For 18 crystals that contain selenium, the density and mean nearest-neighbour distance were calculated with PBE in GPAW, and the results are collected below. Only the mean atomic mass is not a calculated result. It is obtained from the formula.

```json
[
  {"crystal": "Hg3TeSe2 (Imm2)", "density (g/cm³)": 7.51, "mean atomic mass (u)": 148, "mean nearest-neighbour distance (Å)": 2.7417},
  {"crystal": "Pb4SeS3 (I4/mmm)", "density (g/cm³)": 7.51, "mean atomic mass (u)": 125, "mean nearest-neighbour distance (Å)": 3.0000},
  {"crystal": "Pb4SeS3 (Cmmm)", "density (g/cm³)": 7.52, "mean atomic mass (u)": 125, "mean nearest-neighbour distance (Å)": 3.0075},
  {"crystal": "CdPbSe2 (P3m1)", "density (g/cm³)": 5.74, "mean atomic mass (u)": 119, "mean nearest-neighbour distance (Å)": 2.7508},
  {"crystal": "Sn2Bi2Se5 (Cm)", "density (g/cm³)": 6.34, "mean atomic mass (u)": 117, "mean nearest-neighbour distance (Å)": 2.8291},
  {"crystal": "GeSb2Te3Se (Imm2)", "density (g/cm³)": 5.73, "mean atomic mass (u)": 111, "mean nearest-neighbour distance (Å)": 2.7926},
  {"crystal": "Zn3Hg3TeSe3S2 (P31m)", "density (g/cm³)": 6.38, "mean atomic mass (u)": 102, "mean nearest-neighbour distance (Å)": 2.4996},
  {"crystal": "AgTeSe2 (I4/mmm)", "density (g/cm³)": 6.85, "mean atomic mass (u)": 98, "mean nearest-neighbour distance (Å)": 2.8277},
  {"crystal": "In2Cu2Te2SeS (P1)", "density (g/cm³)": 5.54, "mean atomic mass (u)": 90, "mean nearest-neighbour distance (Å)": 2.4683},
  {"crystal": "CaIn2Se4 (I-42m)", "density (g/cm³)": 4.22, "mean atomic mass (u)": 84, "mean nearest-neighbour distance (Å)": 2.6656},
  {"crystal": "GaInCu2Se4 (I-42m)", "density (g/cm³)": 5.41, "mean atomic mass (u)": 78, "mean nearest-neighbour distance (Å)": 2.4715},
  {"crystal": "ZrTiSe4 (P4/nbm)", "density (g/cm³)": 5.45, "mean atomic mass (u)": 76, "mean nearest-neighbour distance (Å)": 2.5405},
  {"crystal": "MnGa2Se4 (I-42m)", "density (g/cm³)": 4.74, "mean atomic mass (u)": 73, "mean nearest-neighbour distance (Å)": 2.4773},
  {"crystal": "Ni5CuSe6 (R-3)", "density (g/cm³)": 7.29, "mean atomic mass (u)": 69, "mean nearest-neighbour distance (Å)": 2.4944},
  {"crystal": "NaLiNb2Se6 (R32)", "density (g/cm³)": 4.84, "mean atomic mass (u)": 69, "mean nearest-neighbour distance (Å)": 2.5837},
  {"crystal": "ZrSeO (half-Heusler)", "density (g/cm³)": 5.76, "mean atomic mass (u)": 62, "mean nearest-neighbour distance (Å)": 2.5932},
  {"crystal": "MgZnSe2 (P3m1)", "density (g/cm³)": 4.08, "mean atomic mass (u)": 62, "mean nearest-neighbour distance (Å)": 2.5161},
  {"crystal": "SrCoSeO2 (P4/mmm)", "density (g/cm³)": 5.37, "mean atomic mass (u)": 52, "mean nearest-neighbour distance (Å)": 2.2676}
]
```

The mean nearest-neighbour distance ranges from 2.2676 Å for SrCoSeO2 up to 3.0075 Å for Pb4SeS3 (Cmmm). Crystals with a higher mean atomic mass tend to have a larger mean nearest-neighbour distance as well. In2Cu2Te2SeS and ZrSeO provide a counterexample. The mean atomic mass of In2Cu2Te2SeS is higher (90 u against 62 u), but the mean nearest-neighbour distance of In2Cu2Te2SeS is smaller (2.4683 Å against 2.5932 Å).